### Table of surface energy and mean nearest-neighbour distance: films that contain calcium

Listed below are surface energy and mean nearest-neighbour distance of 9 films that contain calcium. All values were calculated with PET-OMat-S using UPET.

| crystal | crystal structure | film | surface energy (J/m²) | mean nearest-neighbour distance (Å) |
|---|---|---|---|---|
| CaC2(001) | I4/mmm | 6.3 Å | 0.646 | 1.6770 |
| CaCo2P2(100) | I4/mmm | 7.6 Å | 1.128 | 2.2888 |
| CaMn2P2(11-20) | P-3m1 | 5.6 Å | 1.118 | 2.3911 |
| CaPd2As2(100) | I4/mmm | 4.4 Å | 0.627 | 2.5338 |
| CaSi2(11-20) | R-3m | 7.8 Å | 0.868 | 2.5590 |
| CaLi4MgSi2(11-20) | R3m | 4.5 Å | 0.605 | 2.6522 |
| CaCd2P2(11-20) | P-3m1 | 8.6 Å | 0.703 | 2.6759 |
| CaAl2InAs(11-20) | P3m1 | 4.4 Å | 0.482 | 2.6816 |
| SrCa5(100) | C2/m | 9.7 Å | 0.344 | 3.8660 |

Broadly, mean nearest-neighbour distance falls as surface energy rises. The tendency fails for CaMn2P2(11-20) and CaC2(001): surface energy 1.118 J/m² against 0.646 J/m², mean nearest-neighbour distance 2.3911 Å against 1.6770 Å. The crystal with the higher surface energy, CaMn2P2(11-20), has the larger mean nearest-neighbour distance. SrCa5(100) has the largest mean nearest-neighbour distance in the table, 3.8660 Å. The smallest belongs to CaC2(001), with 1.6770 Å.